Crystals of space group I-42d, with calculated band gaps

Using VASP and TASK, the band gaps were calculated for 8 crystals of space group I-42d. The results are tabulated below. Structural relaxation was carried out beforehand with HSE06, and the resulting structures were used without further change. The mean atomic mass is not a calculated result but follows directly from the chemical formula.

```
crystal  mean atomic mass (u)  band gap (eV)
MgSiAs2                 50.56           2.13
AlCuSe2                 62.12           2.36
MgGeP2                  39.72           2.21
AgGaS2                  60.43           2.35
CuBS2                   34.62           2.27
CuBSe2                  58.07           2.11
AlAuSe2                 95.47           1.31
AlCuTe2                 86.43           2.36
```

For AgGaS2 the band gap is 2.35 eV and the mean atomic mass 60.43 u. For AlCuTe2 the values are 2.36 eV and 86.43 u, so only the mean atomic mass differs appreciably. The band gaps and mean atomic masses listed here do not follow each other in any evident way.